**Crystals that contain gallium: minimum direct gap and bulk modulus**

The table lists the minimum direct gap and bulk modulus of 6 crystals that contain gallium, calculated with LDA in the unnamed plane-wave code.

```
crystal     structure  minimum direct gap (eV)  bulk modulus (GPa)
AlGa3SbP3        Pmm2                    0.719               79.13
ScAlGa2S6          R3                    1.550               97.65
ScGa2N3          P3m1                    2.376              180.77
AlGa3SbAs3       Pmm2                    0.391               68.89
Sc3GaInN5         R3m                    1.627              222.91
Ga2InN3          P3m1                    0.436              176.57
```

The bulk modulus ranges from 68.89 GPa for AlGa3SbAs3 to 222.91 GPa for Sc3GaInN5. As a rule, a larger minimum direct gap goes with a higher bulk modulus in this table. Compare AlGa3SbP3 and Ga2InN3: the minimum direct gap is 0.719 eV against 0.436 eV, the bulk modulus 79.13 GPa against 176.57 GPa, so AlGa3SbP3 combines a larger minimum direct gap with a bulk modulus that is lower. Averaged over the 3 crystals that contain aluminium, the bulk modulus is 81.89 GPa. The remaining crystals average 193.42 GPa.